Crystals of space group P1: Debye temperature, lattice parameter b, shear modulus and density

All of the numbers in the following table come from calculations with Stillinger-Weber, run in LAMMPS. They give the Debye temperature, lattice parameter b, shear modulus and density of 9 crystals of space group P1.

| crystal | elastic Debye temperature (K) | b (Å) | shear modulus (GPa) | density (g/cm³) |
|---|---|---|---|---|
| Zn2HgTe3 | 157.11 | 7.5719 | 14 | 6.95 |
| Zn2CdHg3Te6 | 164.57 | 7.7562 | 17 | 6.99 |
| Cd4HgTe4Se | 186.17 | 7.8419 | 20 | 6.31 |
| Zn2Cd4Te5S | 211.39 | 7.6231 | 22 | 5.71 |
| Zn2CdHgS4 | 275.52 | 7.9539 | 29 | 5.33 |
| ZnCd6HgSe8 | 244.62 | 7.3618 | 30 | 6.02 |
| Zn3Cd8HgSe10S2 | 261.86 | 8.3771 | 31 | 5.73 |
| Zn4TeSe2S | 298.82 | 7.7640 | 34 | 5.10 |
| Cd12TeSeS10 | 306.22 | 8.3437 | 38 | 5.04 |

Reading down the column, we find that the Debye temperature is highest for Cd12TeSeS10, at 306.22 K, and lowest for Zn2HgTe3, at 157.11 K. There is a clear trend between the shear modulus and the Debye temperature. On the whole, the crystals with a higher shear modulus also show a higher Debye temperature.

Not every pair follows the trend, however. ZnCd6HgSe8 has a higher shear modulus than Zn2CdHgS4, with 30 GPa compared with 29 GPa, but its Debye temperature of 244.62 K is lower than the 275.52 K of Zn2CdHgS4. Among the crystals listed, 5 contain sulfur. Their Debye temperature averages 270.76 K, compared with 188.12 K for the others.